For 9 crystals of space group Fm-3m, I ran r2SCAN calculations in GPAW 26.7.0 and collected the density and volume per atom in the table below. Calculations of this kind do not show whether all of these crystals can be made, and some of them exist only on paper.

```
crystal    density (g/cm³)  volume per atom (Å³)
NaHf2BiO6             8.31                13.680
Sr2AlBiO6             6.71                12.549
Ca2TaBiO6             6.24                15.071
Ba2MgWSe6             5.91                26.879
Ba2ZnWS6              5.20                22.854
Cs3Bi                 4.90                51.523
Rb3Bi                 4.25                45.494
K3Bi                  3.45                39.272
Ba7Sr                 3.31                65.784
```

NaHf2BiO6 has the highest density in the table at 8.31 g/cm³, and Ba7Sr the lowest density at 3.31 g/cm³. The volume per atom and the density tend to move in opposite directions in this table. Compare Cs3Bi with K3Bi: at 51.523 Å³ against 39.272 Å³, the volume per atom of Cs3Bi is larger, while its density of 4.90 g/cm³ is higher than the 3.45 g/cm³ of K3Bi. Comparing Cs3Bi with K3Bi, the volume per atom favours K3Bi, yet Cs3Bi is denser. Its atoms weigh 151.9 u on average, against 81.6 u in K3Bi, and since density is mass per atom over volume per atom, this accounts for the result. Replacing one element by the next one down its group increases the density at each step: K3Bi 3.45 g/cm³, Rb3Bi 4.25 g/cm³, Cs3Bi 4.90 g/cm³.